Table of effective electron mass, mean nearest-neighbour distance, formation energy and minimum direct gap for crystals that contain antimony

Calculations with PBEsol in VASP gave the effective electron mass, mean nearest-neighbour distance, formation energy and minimum direct gap of 8 crystals that contain antimony. The table shows the results.

```
crystal      structure  electron mass (mₑ)  mean nearest-neighbour distance (Å)  formation energy (eV/atom)  minimum direct gap (eV)
Al5InSb2As4       Pmm2               0.117                               2.5253                       −0.27                     0.57
ScAlSb2O6         C2/m               0.227                               1.9528                       −2.12                     1.71
Sb3Se4Br          C2/m               0.240                               2.7298                       −0.36                     0.71
LiSbS2            R-3m               0.265                               2.6865                       −0.70                     0.89
InSbO4          P3_121               0.322                               1.9226                       −1.26                     1.74
Al7SbAs6         I-4m2               0.339                               2.4810                       −0.37                     1.05
LaSb3O9         C222_1               0.500                               1.9133                       −1.58                     1.63
LiSbS2             R3m               0.781                               2.4251                       −0.56                     1.44
```

The mean nearest-neighbour distance and the minimum direct gap tend to move in opposite directions. A larger mean nearest-neighbour distance usually goes with a smaller minimum direct gap. An exception is ScAlSb2O6. Its mean nearest-neighbour distance of 1.9528 Å is larger than the 1.9133 Å of LaSb3O9. Its minimum direct gap of 1.71 eV is larger than the 1.63 eV of LaSb3O9.